Calculations with LDA, performed in Quantum ESPRESSO, provide the electron affinity, ionisation energy and minimum direct gap of the 8 films that contain oxygen gathered in the following table. All calculations start from crystal structures that were first relaxed with r2SCAN.

```json
[
  {"crystal": "ScOF(010)", "crystal structure": "P2_1/c", "film": "5.1 Å", "electron affinity (eV)": 1.494, "ionisation energy (eV)": 4.193, "minimum direct gap (eV)": 2.70},
  {"crystal": "LiScO2(001)", "crystal structure": "P4_12_12", "film": "9.9 Å", "electron affinity (eV)": 1.919, "ionisation energy (eV)": 5.351, "minimum direct gap (eV)": 3.46},
  {"crystal": "MgO(10-10)", "crystal structure": "wurtzite", "film": "5.7 Å", "electron affinity (eV)": 2.933, "ionisation energy (eV)": 5.894, "minimum direct gap (eV)": 3.08},
  {"crystal": "LiInSi2O6(001)", "crystal structure": "C2/c", "film": "10.1 Å", "electron affinity (eV)": 4.719, "ionisation energy (eV)": 6.325, "minimum direct gap (eV)": 1.61},
  {"crystal": "Y2O3(0001)", "crystal structure": "P-3m1", "film": "11.6 Å", "electron affinity (eV)": 2.617, "ionisation energy (eV)": 6.677, "minimum direct gap (eV)": 4.15},
  {"crystal": "SiO2(110)", "crystal structure": "C222_1", "film": "13.1 Å", "electron affinity (eV)": 5.125, "ionisation energy (eV)": 7.147, "minimum direct gap (eV)": 2.02},
  {"crystal": "Al2Ge2O7(001)", "crystal structure": "C2/c", "film": "9.1 Å", "electron affinity (eV)": 4.775, "ionisation energy (eV)": 8.188, "minimum direct gap (eV)": 3.44},
  {"crystal": "SiGeO4(001)", "crystal structure": "P-42_1m", "film": "5.6 Å", "electron affinity (eV)": 5.361, "ionisation energy (eV)": 8.283, "minimum direct gap (eV)": 3.18}
]
```

There is no evident connection here between the electron affinity and the minimum direct gap. The mean minimum direct gap is 2.27 eV among the 3 crystals that contain silicon and 3.37 eV among the remaining ones. At one end of the range stands Y2O3(0001), with a minimum direct gap of 4.15 eV, and at the other LiInSi2O6(001), with 1.61 eV.